Listed here are 15 crystals of three elements with their volume per atom and density. These are calculated values, obtained with PBE in VASP, not measurements. The mean atomic mass listed here follows from the formula alone and is not an output of the calculations.

| crystal | structure | volume per atom (Å³) | density (g/cm³) | mean atomic mass (u) |
|---|---|---|---|---|
| Tb4WO | P4mm | 24.70 | 9.36 | 139.26 |
| Zn2InO | P-6m2 | 15.29 | 7.10 | 65.39 |
| NbSnTe4 | F-43m | 28.44 | 7.03 | 120.34 |
| LiTlF4 | P4/mmm | 12.48 | 6.37 | 47.89 |
| Sc2TaF3 | Cmmm | 14.66 | 6.19 | 54.64 |
| InSb2As3 | P3m1 | 27.18 | 5.94 | 97.18 |
| GaInSe | R3m | 26.40 | 5.53 | 87.84 |
| CaMg2Bi2 | P-3m1 | 30.69 | 5.48 | 101.33 |
| Ti3ZnH | Pm-3m | 13.26 | 5.26 | 42.00 |
| LiTmH4 | Pmn2_1 | 9.91 | 5.02 | 29.98 |
| Be2CdS2 | P-6m2 | 17.81 | 3.63 | 38.91 |
| Mg3ZrN | Pm-3m | 17.49 | 3.38 | 35.63 |
| Al2SiF2 | P6_3/mmc | 13.73 | 2.90 | 24.01 |
| WH3Cl4 | R3 | 25.13 | 2.71 | 41.08 |
| Mg6ZrN | P3m1 | 20.45 | 2.55 | 31.38 |

Broadly, the mean atomic mass follows the density: a higher density mostly goes with a higher mean atomic mass. Compare LiTlF4 with CaMg2Bi2: the density of LiTlF4 is higher (6.37 g/cm³ against 5.48 g/cm³), while its mean atomic mass is lower (47.89 u against 101.33 u). This runs against the tendency. Although the atoms of CaMg2Bi2 are heavier than those of LiTlF4, CaMg2Bi2 has the lower density. This is because its volume per atom is larger, 30.69 Å³ compared with 12.48 Å³, which more than makes up for the heavier atoms. The density hardly differs between Zn2InO and NbSnTe4, at 7.10 g/cm³ and 7.03 g/cm³. Their mean atomic masses, 65.39 u and 120.34 u, differ clearly.